Using Quantum ESPRESSO, the minimum optical phonon frequency, volume per atom and band gap of the 7 crystals that contain lithium collected in this table were computed with AM05. The mean atomic mass is not a calculated result but follows directly from the chemical formula.

\begin{tabular}{lrrrr}
\hline
crystal & min. optical phonon at Γ (cm⁻¹) & volume per atom (Å³) & band gap (eV) & mean atomic mass (u) \\
\hline
LiScRhSb (F-43m) & 162.03 & 16.1 & 0.956 & 69 \\
LiYRhSb (F-43m) & 137.25 & 17.7 & 0.850 & 80 \\
CaLiP (P-62m) & 148.13 & 19.0 & 1.287 & 26 \\
Cs2LiInCl6 (Fm-3m) & 47.29 & 28.0 & 2.877 & 60 \\
Cs2LiYCl6 (Fm-3m) & 38.95 & 29.1 & 4.953 & 57 \\
BaLiSb (P-6m2) & 69.26 & 31.3 & 0.635 & 89 \\
BaLiBi (P-6m2) & 58.37 & 33.0 & 0.341 & 118 \\
\hline
\end{tabular}

Across the table, the minimum optical phonon frequency ranges from 38.95 cm⁻¹ for Cs2LiYCl6 to 162.03 cm⁻¹ for LiScRhSb. In most cases, a higher minimum optical phonon frequency goes together with a smaller volume per atom. An exception is BaLiSb: its minimum optical phonon frequency (69.26 cm⁻¹) is higher than that of Cs2LiInCl6 (47.29 cm⁻¹), yet its volume per atom, 31.3 Å³, is larger than that of Cs2LiInCl6 (28.0 Å³). The tendency is also broken by BaLiBi and Cs2LiYCl6, since BaLiBi, despite its higher minimum optical phonon frequency (58.37 cm⁻¹, compared with 38.95 cm⁻¹ for Cs2LiYCl6), has a volume per atom of 33.0 Å³, which is larger than the 29.1 Å³ of Cs2LiYCl6. The 3 crystals that contain antimony have a mean minimum optical phonon frequency of 122.85 cm⁻¹, compared with 73.19 cm⁻¹ for the rest.